Listed are 8 crystals that contain oxygen with their volume per atom, minimum direct gap and formation energy, all computed at the OFR2 level in VASP 6.6.1.

<table>
<tr><th>crystal</th><th>structure</th><th>volume per atom (Å³)</th><th>minimum direct gap (eV)</th><th>formation energy (eV/atom)</th></tr>
<tr><td>Rb2O</td><td>rutile</td><td>29.72</td><td>0.3</td><td>−0.9240</td></tr>
<tr><td>BaW2O6</td><td>C2/m</td><td>14.97</td><td>1.4</td><td>−2.4264</td></tr>
<tr><td>Ba2ZrTiO6</td><td>Fm-3m</td><td>13.56</td><td>2.5</td><td>−3.3684</td></tr>
<tr><td>CsNbO3</td><td>P4mm</td><td>17.63</td><td>2.7</td><td>−2.5705</td></tr>
<tr><td>Ba2Al3InO8</td><td>P3</td><td>15.68</td><td>3.0</td><td>−2.7723</td></tr>
<tr><td>LaLuAl2O6</td><td>P4/mmm</td><td>10.24</td><td>3.5</td><td>−3.3131</td></tr>
<tr><td>Ba2Al3GaO8</td><td>P3</td><td>14.95</td><td>4.0</td><td>−2.8920</td></tr>
<tr><td>HfSiO4</td><td>I4_1/amd</td><td>10.68</td><td>5.9</td><td>−3.2714</td></tr>
</table>

Of these crystals, Rb2O has the largest volume per atom, at 29.72 Å³, and LaLuAl2O6 the smallest volume per atom, at 10.24 Å³. The formation energy mostly follows the volume per atom, being higher in crystals whose volume per atom is larger. Ba2ZrTiO6 is an exception: its volume per atom is larger than that of LaLuAl2O6 (13.56 Å³ against 10.24 Å³), yet its formation energy is lower (−3.3684 eV/atom against −3.3131 eV/atom).

These calculations say nothing about whether every crystal listed can be made. Some of them exist only on paper.